Computed formation energy, volume per atom and density of crystals that contain cadmium

Using VASP with PBE, we computed the formation energy, volume per atom and density of 10 crystals that contain cadmium. The results are listed in the table. No calculation was needed for the mean atomic mass, as it was obtained from the formula of each crystal. It should be kept in mind that calculations of this kind cannot tell whether every one of these crystals can be made. Some have only been proposed on paper.

```
crystal        structure  formation energy (eV/atom)  volume per atom (Å³)  density (g/cm³)  mean atomic mass (u)
BeCd2O3             Imm2                      -1.455                 12.87             6.06                 46.97
Ga2Cd3SnO8            Cm                      -1.424                 13.38             6.41                 51.67
Zn2CdHgO4           P3m1                      -0.961                 14.86             7.09                 63.47
MgCd2O3               Cm                      -1.548                 15.28             5.38                 49.52
Sr2Cd5Pd5          P-6m2                      -0.417                 22.07             7.96                105.78
Be2Cd2TeS3          P3m1                      -0.525                 22.07             4.39                 58.33
MgCdGe2As4           I-4                      -0.181                 25.90             4.66                 72.71
Mg2ZnCd4HgTe8       Imm2                      -0.519                 34.97             5.30                111.56
CdHg3Te3Se            Cm                      -0.244                 35.15             6.94                146.99
CdHgAsI              R3m                      -0.210                 35.33             6.05                128.71
```

I found that a higher mean atomic mass usually went together with a higher formation energy. The trend was broken by Mg2ZnCd4HgTe8 and MgCdGe2As4: although the mean atomic mass of Mg2ZnCd4HgTe8 (111.56 u) was higher than that of MgCdGe2As4 (72.71 u), its formation energy (-0.519 eV/atom) was lower than that of MgCdGe2As4 (-0.181 eV/atom).